For this table I ran VASP with PBE on 17 crystals that contain selenium and took their densities from the output. Keep in mind that the mean atomic mass is not a computed result. It is fixed by the composition.

| crystal | structure | mean atomic mass (u) | density (g/cm³) |
|---|---|---|---|
| InHgSe | Cmmm | 131 | 6.3 |
| HfPdSe2 | P-4m2 | 111 | 7.2 |
| Sn2Se | antifluorite | 105 | 5.7 |
| CdSe | CsCl type | 96 | 7.0 |
| CdTeSe4 | F-43m | 93 | 6.5 |
| Sb2Se5 | P6/mmm | 91 | 3.1 |
| Zn2CdSe3 | P6_3mc | 80 | 5.2 |
| GaAsSe3 | P4mm | 76 | 4.8 |
| Ge3Se4 | Pm-3m | 76 | 5.0 |
| NiSe3 | Cu3Au type | 74 | 6.6 |
| Mg3Cd2Se5 | I4/mmm | 69 | 5.2 |
| Zn4Se3S | Pmm2 | 66 | 4.8 |
| Be3Te2Se | F222 | 60 | 4.4 |
| ZnBe3Se4 | Pm-3m | 51 | 4.8 |
| Be2Se3 | P-6m2 | 51 | 3.7 |
| Be3Se2O | P-4m2 | 33 | 4.1 |
| H2Se | rutile | 27 | 3.2 |

The density ranges from 3.1 g/cm³ for Sb2Se5 up to 7.2 g/cm³ for HfPdSe2. I see a general trend: a higher density usually comes with a higher mean atomic mass. One case that goes against this is Zn4Se3S and Sb2Se5: Zn4Se3S has the higher density of the two (4.8 g/cm³ against 3.1 g/cm³), yet its mean atomic mass of 66 u is lower than the 91 u of Sb2Se5. For Sb2Se5 the volume per atom is 48.48 Å³, against 22.74 Å³ for Zn4Se3S. That is what makes Sb2Se5 less dense, even with its heavier atoms. Among the 4 crystals that contain beryllium, the mean density is 4.2 g/cm³, compared with 5.4 g/cm³ for the remaining ones.

With PBE, calculated volumes usually come out slightly too large, so the densities are slightly too low.